The table lists the formation energy, density and degree of spin polarisation near the Fermi level of 7 crystals that contain cobalt. All values come from calculations with PBE in VASP.

```
crystal,structure,formation energy (eV/atom),density (g/cm³),degree of spin polarisation (%)
CoNi2RuSi4,Pm,-0.5329,6.470,30.2
Al3FeCo4,P4/mmm,-0.4517,6.686,52.0
TaCo6Mo,P4/mmm,-0.1292,11.152,8.6
MnCoNi3Pd3,P4mm,-0.0319,9.718,64.8
FeCo9,P-6m2,0.0211,8.939,63.0
CoNiPd2,Pmm2,0.0382,10.318,74.7
MnCo7,P4/mmm,0.0674,8.593,69.7
```

The table shows a tendency for the degree of spin polarisation near the Fermi level to be higher when the formation energy is higher. TaCo6Mo runs against this trend. Its formation energy is higher than that of CoNi2RuSi4 (−0.1292 eV/atom against −0.5329 eV/atom), yet its degree of spin polarisation near the Fermi level is lower (8.6 % against 30.2 %). At 74.7 %, the degree of spin polarisation near the Fermi level of CoNiPd2 is the highest in the table. The lowest degree of spin polarisation near the Fermi level belongs to TaCo6Mo, with 8.6 %. Calculations with PBE usually overestimate volumes slightly. The densities are then slightly too low.